**Computed values of distance to the site's neighbours and change in volume per atom: point defects in crystals that contain aluminium**

Listed below are 8 point defects in crystals that contain aluminium with their distance to the site's neighbours and change in volume per atom, as obtained from PET-OMat-S calculations in UPET 0.3.1.

```
crystal,crystal structure,defect,mean distance to neighbours (Å),change in volume (%)
Al2Cu,I4/mcm,3.12% Na,3.0741,1.38
AlFeCo2,Heusler,"Cr-doped, cell of 32 atoms",2.4649,0.13
AlCuS2,I-42d,"Cl-doped, cell of 32 atoms",2.7437,1.50
AlGa3Sb3P,Cm,16.7% Ge,2.6635,1.07
Al3Ga3SbAs5,P3m1,"Si-doped, cell of 36 atoms",2.4228,-0.33
AlN,zinc blende,"C-doped, cell of 32 atoms",1.9369,1.32
Al5Cd2,I4/mmm,"Ag-doped, cell of 35 atoms",3.0046,-0.97
Al2Fe,I4/mmm,20% Ag,2.6848,7.12
```

Of all entries, Al2Fe with 20% Ag has the largest change in volume per atom, 7.12 %, and Ag-doped Al5Cd2 the smallest change in volume per atom, -0.97 %. A relation between change in volume per atom and distance to the site's neighbours cannot be made out from these values.